The table below lists the change in volume per atom, distance to the site's neighbours and density of states near the Fermi level of 9 point defects in crystals that contain gold, calculated with PBE in the unnamed code.

| crystal | crystal structure | defect | change in volume (%) | mean distance to neighbours (Å) | DOS within 0.4 eV of the Fermi level (states/eV per atom) |
|---|---|---|---|---|---|
| La2Au5Pd5 | P-3m1 | Zr-doped, cell of 36 atoms | -1.3 | 3.48 | 0.43 |
| AgAu7 | Fm-3m | Cu-doped, cell of 32 atoms | -0.9 | 2.88 | 0.29 |
| Zr2Au | I4/mmm | Cu-doped, cell of 27 atoms | -0.8 | 3.07 | 0.70 |
| Au2PbP2 | Cmcm | Sn-doped, cell of 30 atoms | 3.8 | 2.57 | 0.33 |
| CuAu3Sn4 | P-3m1 | As-doped, cell of 32 atoms | -0.6 | 2.76 | 0.37 |
| Au3Pt5 | I4/mmm | Pd-doped, cell of 32 atoms | -0.5 | 2.83 | 0.98 |
| NaAu2 | cubic Laves | Cd-doped, cell of 24 atoms | -0.6 | 3.31 | 0.26 |
| Cu5Au2Pd | P4/mmm | 12.5% Hg | 0.7 | 2.72 | 0.29 |
| Cu3AuSn4 | P2/m | Bi-doped, cell of 32 atoms | 1.0 | 2.87 | 0.37 |

Crystals with a larger distance to the site's neighbours tend to have a smaller change in volume per atom, although the relation is not strict. A counterexample is provided by Cd-doped NaAu2 and Cu-doped AgAu7. The former has the larger distance to the site's neighbours, 3.31 Å as opposed to 2.88 Å, but the larger change in volume per atom, -0.6 % as opposed to -0.9 %. Among the entries, Zr-doped La2Au5Pd5 has the largest distance to the site's neighbours, at 3.48 Å, and Sn-doped Au2PbP2 has the smallest distance to the site's neighbours, at 2.57 Å.